**Calculated volume per atom and minimum direct gap of crystals that contain potassium**

Listed here are 6 crystals that contain potassium with their volume per atom and minimum direct gap. All values were calculated with AM05 in SIESTA.

| crystal | volume per atom (Å³) | minimum direct gap (eV) |
|---|---|---|
| K2InBiI6 (Fm-3m) | 49.4 | 0.3 |
| CsK2Bi (Heusler) | 42.4 | 0.4 |
| K2PtI6 (Fm-3m) | 39.5 | 0.2 |
| KS (P-62m) | 30.8 | 1.8 |
| KMgP (P4/nmm) | 25.0 | 1.8 |
| KNbO3 (R3m) | 12.9 | 2.9 |

Of all entries, K2InBiI6 has the largest volume per atom (49.4 Å³) and KNbO3 the smallest (12.9 Å³). Crystals with a larger volume per atom mostly have a smaller minimum direct gap. For K2InBiI6 and K2PtI6, the tendency is reversed. Although K2InBiI6 has the larger volume per atom (49.4 Å³ against 39.5 Å³), its minimum direct gap of 0.3 eV is larger than that of K2PtI6, 0.2 eV.